The table below summarises the work function and density of states near the Fermi level of 10 films that contain germanium. All values were obtained from r2SCAN calculations performed in the unnamed plane-wave code.

| crystal | crystal structure | film | work function (eV) | DOS within 0.2 eV of the Fermi level (states/eV per atom) |
|---|---|---|---|---|
| TaAlGe(0001) | – | 9 Å, Al at the surface | 4.2 | 0.59 |
| Ni4SiGe(010) | – | 10 Å, Ge at the surface | 4.7 | 0.58 |
| Zr2Ni5Pd5Si5Ge3(100) | – | 8 Å, Zr at the surface | 3.9 | 0.27 |
| Ni2SiGe(100) | P2_1 | 4.6 Å | 4.7 | 0.38 |
| Ti3CoPd2Ge3(010) | Amm2 | 17.2 Å | 3.9 | 0.66 |
| Zr2TaGe2(100) | P4/mbm | 10.4 Å | 3.8 | 0.75 |
| TiNiGe2(100) | Pmn2_1 | 5.8 Å | 4.6 | 0.74 |
| Ni4SiGe3(001) | – | 12 Å, Si at the surface | 4.4 | 0.41 |
| HfGe2(100) | – | 8 Å, Ge at the surface | 4.6 | 0.61 |
| V2CoRhGe2(100) | Pmn2_1 | 3.7 Å | 4.7 | 1.04 |

Values of the density of states near the Fermi level range from 0.27 states/eV per atom for Zr2Ni5Pd5Si5Ge3(100) to 1.04 states/eV per atom for V2CoRhGe2(100). The data provide no clear evidence of a correlation between the work function and the density of states near the Fermi level.